Table of volume per atom, density and maximum zone-centre phonon frequency without LO shift for crystals that contain ytterbium

For 13 crystals that contain ytterbium, we calculated the volume per atom, density and maximum zone-centre phonon frequency without LO shift with PET-OMat-S in UPET, and the results are gathered in the table below.

```json
[
  {"crystal": "CaYbMg4 (P-6m2)", "volume per atom (Å³)": 26.6, "density (g/cm³)": 3.223, "max. phonon at Γ, no LO shift (cm⁻¹)": 311.8},
  {"crystal": "SrYbMg4Sb4 (P2/m)", "volume per atom (Å³)": 28.7, "density (g/cm³)": 4.882, "max. phonon at Γ, no LO shift (cm⁻¹)": 247.8},
  {"crystal": "YbC6 (P6_3/mmc)", "volume per atom (Å³)": 10.0, "density (g/cm³)": 5.840, "max. phonon at Γ, no LO shift (cm⁻¹)": 1485.9},
  {"crystal": "YbAl2Sb2 (P-3m1)", "volume per atom (Å³)": 25.4, "density (g/cm³)": 6.158, "max. phonon at Γ, no LO shift (cm⁻¹)": 227.7},
  {"crystal": "YbZrWO6 (P4mm)", "volume per atom (Å³)": 14.2, "density (g/cm³)": 7.083, "max. phonon at Γ, no LO shift (cm⁻¹)": 872.0},
  {"crystal": "YbWSnO6 (P4mm)", "volume per atom (Å³)": 14.0, "density (g/cm³)": 7.530, "max. phonon at Γ, no LO shift (cm⁻¹)": 843.5},
  {"crystal": "YbScSb4 (Amm2)", "volume per atom (Å³)": 25.7, "density (g/cm³)": 7.606, "max. phonon at Γ, no LO shift (cm⁻¹)": 163.4},
  {"crystal": "YbSi (Cmcm)", "volume per atom (Å³)": 20.6, "density (g/cm³)": 8.111, "max. phonon at Γ, no LO shift (cm⁻¹)": 339.4},
  {"crystal": "YbHfWO6 (P4mm)", "volume per atom (Å³)": 14.0, "density (g/cm³)": 8.302, "max. phonon at Γ, no LO shift (cm⁻¹)": 890.3},
  {"crystal": "YbMnO2 (R-3m)", "volume per atom (Å³)": 12.4, "density (g/cm³)": 8.706, "max. phonon at Γ, no LO shift (cm⁻¹)": 335.5},
  {"crystal": "YbBiSb (Amm2)", "volume per atom (Å³)": 28.1, "density (g/cm³)": 9.922, "max. phonon at Γ, no LO shift (cm⁻¹)": 118.3},
  {"crystal": "YbO (rock salt)", "volume per atom (Å³)": 13.0, "density (g/cm³)": 12.071, "max. phonon at Γ, no LO shift (cm⁻¹)": 370.6},
  {"crystal": "YbPt5 (P6/mmm)", "volume per atom (Å³)": 18.2, "density (g/cm³)": 17.437, "max. phonon at Γ, no LO shift (cm⁻¹)": 242.8}
]
```

Crystals with a larger volume per atom mostly have a lower maximum zone-centre phonon frequency without LO shift, although this is a tendency rather than a strict rule. An exception appears with YbZrWO6 and YbMnO2. The maximum zone-centre phonon frequency without LO shift of YbZrWO6 is higher (872.0 cm⁻¹, against 335.5 cm⁻¹ for YbMnO2), even though YbZrWO6 has the larger volume per atom (14.2 Å³, against 12.4 Å³). For the 3 crystals that contain tungsten, the mean maximum zone-centre phonon frequency without LO shift comes to 868.6 cm⁻¹. The remaining crystals average 384.3 cm⁻¹. For the maximum zone-centre phonon frequency without LO shift, the two extremes are YbC6, at 1485.9 cm⁻¹, and YbBiSb, at 118.3 cm⁻¹.

It is worth remembering that not all crystals considered here are known to be makeable. Calculations of this kind cannot settle that, and some exist only on paper.